Computed elastic constant C12 and Young's modulus, crystals of three elements

The table below lists the elastic constant C12 and Young's modulus of 11 crystals of three elements, which we calculate with PET-MAD-S 1.6 in UPET 0.3.1. The mean atomic mass needs no calculation, since the formula fixes it.

```
crystal            mean atomic mass (u)  C12 (GPa)  Young's modulus (GPa)
Na2WSe4 (spinel)                   78.0      13.85                     31
Al3GaSb4 (P-4m2)                   79.7      20.96                     68
Al3InSb4 (P-4m2)                   85.4      21.73                     63
Mg2SeS (P3m1)                      39.9      42.42                     50
MgAl2Se4 (spinel)                  56.3      59.41                     82
Bi2SeO2 (I4/mmm)                  105.8      70.57                     78
Nb6AlPb (Pm-3)                     99.0      89.29                    161
AlCu2Ag (P-3m1)                    65.5      94.18                    126
NbAl2Ru3 (P-3m1)                   75.0     125.58                    304
MoSiAs (P4/nmm)                    66.3     156.81                    258
HfWN2 (P-6m2)                      97.6     226.15                    429
```

Crystals with a higher Young's modulus mostly have a higher elastic constant C12 as well. The tendency does not hold for Al3GaSb4 and Mg2SeS. With 68 GPa against 50 GPa, Al3GaSb4 has the higher Young's modulus, yet its elastic constant C12 (20.96 GPa) is lower than that of Mg2SeS (42.42 GPa). On average, the elastic constant C12 comes to 46.56 GPa for the 4 crystals that contain selenium and to 104.96 GPa for the rest.